# Calculated electron affinity and net spin moment per atom for films that contain chromium

Below are the electron affinity and net spin moment per atom for 6 films that contain chromium, calculated with PBEsol as implemented in Quantum ESPRESSO 7.5.

| crystal | crystal structure | film | electron affinity (eV) | net moment per atom (μB) |
|---|---|---|---|---|
| CsCrCl3(100) | C2/m | 12.4 Å | 2.9 | 0.80 |
| KCrS2(11-20) | R-3m | 7.2 Å | 3.2 | 0.75 |
| YCrO3(100) | Pnma | 11.0 Å | 3.5 | 0.60 |
| CrAgS2(11-20) | R3m | 6.9 Å | 4.8 | 0.75 |
| TaCrO4(110) | I4_1md | 9.3 Å | 5.2 | 0.50 |
| CrO2(001) | P4_2/mnm | 5.8 Å | 5.6 | 0.67 |

As a rough rule in this table, the electron affinity is smaller for crystals whose net spin moment per atom is larger, although not every pair follows it. One pair that goes against the trend is CrAgS2(11-20) and YCrO3(100). The net spin moment per atom is 0.75 μB for CrAgS2(11-20) and 0.60 μB for YCrO3(100), while the electron affinity is 4.8 eV and 3.5 eV, so the electron affinity of CrAgS2(11-20) is larger despite its larger net spin moment per atom. The net spin moment per atom spans from 0.50 μB for TaCrO4(110) up to 0.80 μB for CsCrCl3(100).